# Single layers: ionisation energy and electron affinity

Each of the 8 single layers in the table was calculated with RPBE in PySCF, and the rows give the resulting ionisation energy and electron affinity. The structures used here had been relaxed beforehand with a different method, PBEsol.

\begin{tabular}{lrr}
\hline
crystal & ionisation energy (eV) & electron affinity (eV) \\
\hline
WTe2 & 4.57 & 3.3 \\
W2MoTe6 & 4.64 & 3.4 \\
WMo2Te6 & 4.71 & 3.5 \\
MoTe2 & 4.77 & 3.6 \\
PdPtTe2S2 & 4.75 & 3.7 \\
PdPtSe2S2 & 5.11 & 3.9 \\
Ti2SeS3 & 6.28 & 5.8 \\
ZrSnSe2S2 & 6.25 & 6.2 \\
\hline
\end{tabular}

The largest electron affinity in this set belongs to ZrSnSe2S2 (6.2 eV) and the smallest to WTe2 (3.3 eV). As a rule, where the electron affinity is larger, the ionisation energy is higher too. Compare PdPtTe2S2 with MoTe2: although PdPtTe2S2 has the larger electron affinity, 3.7 eV as opposed to 3.6 eV, its ionisation energy (4.75 eV) is lower than that of MoTe2 (4.77 eV).